Calculated with revPBE+D3(BJ) in CP2K, the bulk modulus, shear modulus and maximum zone-centre phonon frequency without LO shift of 7 crystals of two elements are collected in the table below.

| crystal | bulk modulus (GPa) | shear modulus (GPa) | max. phonon at Γ, no LO shift (cm⁻¹) |
|---|---|---|---|
| InTe (P6_3/mmc) | 27 | 14.9 | 212.43 |
| InSe (P6_3/mmc) | 30 | 15.7 | 231.17 |
| AlSb (wurtzite) | 58 | 30.4 | 335.21 |
| ZnO (wurtzite) | 132 | 36.4 | 546.59 |
| GaN (wurtzite) | 181 | 103.8 | 681.81 |
| SiO2 (rutile) | 290 | 226.2 | 962.47 |
| BN (wurtzite) | 385 | 404.4 | 1134.25 |

At 1134.25 cm⁻¹, the maximum zone-centre phonon frequency without LO shift of BN is the highest in the set. That of InTe, 212.43 cm⁻¹, is the lowest. If the table is ordered by maximum zone-centre phonon frequency without LO shift, it is also ordered by shear modulus.